The table lists mean nearest-neighbour distance and formation energy for 15 crystals that contain antimony, calculated at the PBEsol+D3(BJ) level with VASP. Mean atomic masses are taken from the formulas, not from the calculations.

```
crystal             structure  mean nearest-neighbour distance (Å)  formation energy (eV/atom)  mean atomic mass (u)
AlSbO3       cubic perovskite                               1.9994                      −2.084                 39.35
Mg2SbN3                Cmc2_1                               2.0014                      −0.560                 35.40
LaAl2SbO6              P4/mmm                               2.0083                      −2.814                 41.06
GaInSbN                  Pmm2                               2.1907                       0.053                 80.08
Ga4SbAs3                P-43m                               2.4629                      −0.194                 78.18
Al4SbAs3                P-43m                               2.4756                      −0.251                 56.81
GaInSbP                  Pmm2                               2.4908                      −0.069                 84.32
Al2In2SbAs3                Pm                               2.5000                      −0.160                 78.77
Ga2In2SbAs3                Pm                               2.5022                      −0.124                 89.45
GaAlSb2                Pmn2_1                               2.6230                      −0.031                 85.06
Al2In4Sb5P               P3m1                               2.6432                       0.002                 96.08
In4SbAs3                P-43m                               2.6433                      −0.075                100.73
BiSbTe2Se                C2/m                               2.9646                      −0.235                132.98
BiSbTe2Se                 R3m                               2.9855                      −0.211                132.98
BiSbTe3                  C2/m                               3.0133                      −0.164                142.71
```

Crystals with a higher mean atomic mass mostly have a larger mean nearest-neighbour distance as well, though not without exception. GaInSbN and Al4SbAs3 go against this tendency: GaInSbN has the higher mean atomic mass (80.08 u against 56.81 u), yet its mean nearest-neighbour distance is smaller (2.1907 Å against 2.4756 Å). In Al4SbAs3 2.4756 Å, Ga4SbAs3 2.4629 Å, In4SbAs3 2.6433 Å, one element moves down its group, and the mean nearest-neighbour distance rises at some steps and falls at others. The mean nearest-neighbour distance ranges from 1.9994 Å for AlSbO3 to 3.0133 Å for BiSbTe3.